# Exercise: comparing surface energy, ionisation energy, mean nearest-neighbour distance and band gap across films with (010) faces

Let us work through a set of 6 films with (010) faces. Their surface energy, ionisation energy, mean nearest-neighbour distance and band gap were calculated with the unnamed code at the PBEsol level and are listed below.

| crystal | crystal structure | film | surface energy (J/m²) | ionisation energy (eV) | mean nearest-neighbour distance (Å) | band gap (eV) |
|---|---|---|---|---|---|---|
| SiO2(010) | Pna2_1 | 7.0 Å | 2.017 | 7.984 | 1.583 | 3.6 |
| YNbO4(010) | C2/c | 10.9 Å | 1.299 | 7.109 | 1.926 | 3.4 |
| ZrO2(010) | Pca2_1 | 10.1 Å | 1.777 | 7.080 | 2.058 | 3.3 |
| TiGeO4(010) | Cmmm | 16.1 Å | 1.026 | 7.633 | 1.878 | 1.1 |
| AlGaAsP(010) | Cm | 17.7 Å | 0.847 | 5.310 | 2.374 | 0.9 |
| Hg3SeS2(010) | Cm | 6.3 Å | 0.247 | 5.443 | 2.512 | 0.8 |

Now compare band gap with surface energy. On the whole, the crystals with a larger band gap are also the ones whose surface energy is higher. Compare YNbO4(010) and ZrO2(010). YNbO4(010) has the larger band gap, 3.4 eV against 3.3 eV. But its surface energy, 1.299 J/m², is lower than the 1.777 J/m² of ZrO2(010). Of all the crystals listed, SiO2(010) has the largest band gap, 3.6 eV, while Hg3SeS2(010) has the smallest, 0.8 eV.